The table below lists 8 aluminium-doped crystals with their density of states near the Fermi level, substitution energy and change in volume per atom, all of them calculated with r2SCAN in the unnamed plane-wave code.

```
crystal	crystal structure	defect	DOS within 0.4 eV of the Fermi level (states/eV per atom)	substitution energy (eV)	change in volume (%)
HfB2	P6/mmm	Al-doped, cell of 54 atoms	0.092	3.772	2.1
CoNi3Si4	Pm	Al-doped, cell of 32 atoms	0.275	0.101	0.5
InNi	CsCl type	Al-doped, cell of 32 atoms	0.457	-0.775	-1.2
Si2Ge2SnC	Cm	Al-doped, cell of 36 atoms	0.107	-1.179	-1.7
MoSiC	I4mm	Al-doped, cell of 27 atoms	0.503	-2.404	2.6
Ti	hcp	Al-doped, cell of 36 atoms	1.104	-1.006	-0.4
GeSn2C	Cm	Al-doped, cell of 36 atoms	0.081	-0.919	-1.6
CaRu4Sn6	I-42m	Al-doped, cell of 33 atoms	0.711	0.318	-0.9
```

- Knowing the density of states near the Fermi level of a crystal here doesn't tell you much about its substitution energy, since the two aren't related in any obvious way.
- Of the crystals here, 3 contain carbon. Their mean substitution energy is −1.501 eV, against 0.482 eV for the others.
- Of all the crystals here, the substitution energy is highest for Al-doped HfB2 (3.772 eV) and lowest for Al-doped MoSiC (−2.404 eV).

All the defects are neutral, with energies taken for atoms exchanged with the pure elements.